Computed minimum direct gaps for a set of crystals of three elements

We calculate the minimum direct gaps of 8 crystals of three elements with PBEsol, using Quantum ESPRESSO, and collect the results in the table below. Before these calculations, another method, r2SCAN+D3(BJ), relaxed the structures. Unlike the other columns, the mean atomic mass comes from the chemical formula, not from a calculation.

```
crystal          mean atomic mass (u)  minimum direct gap (eV)
Al4Se3S (P3m1)                  47.11                    2.057
Hf2Se3S (P3m1)                 104.33                    1.225
AlHO2 (Cmc2_1)                  15.00                    5.516
Ga4Se3S (P3m1)                  68.48                    0.988
MoTeS (P6_3mc)                  85.20                    1.385
In4Se3S (P3m1)                  91.03                    0.414
Bi2TeS2 (R-3m)                 121.94                    1.110
Pd3P2S8 (P-3m1)                 49.05                    1.563
```

AlHO2 has the largest minimum direct gap in the table, 5.516 eV, and In4Se3S has the smallest, 0.414 eV. Sort the table by minimum direct gap, and the mean atomic mass mostly decreases along it. Hf2Se3S and Ga4Se3S go against the tendency. The minimum direct gap of Hf2Se3S is larger (1.225 eV, compared with 0.988 eV), and still its mean atomic mass is higher: 104.33 u compared with 68.48 u. Take the series Al4Se3S 2.057 eV, Ga4Se3S 0.988 eV, In4Se3S 0.414 eV: one element moves down its group, and the minimum direct gap goes down at every step.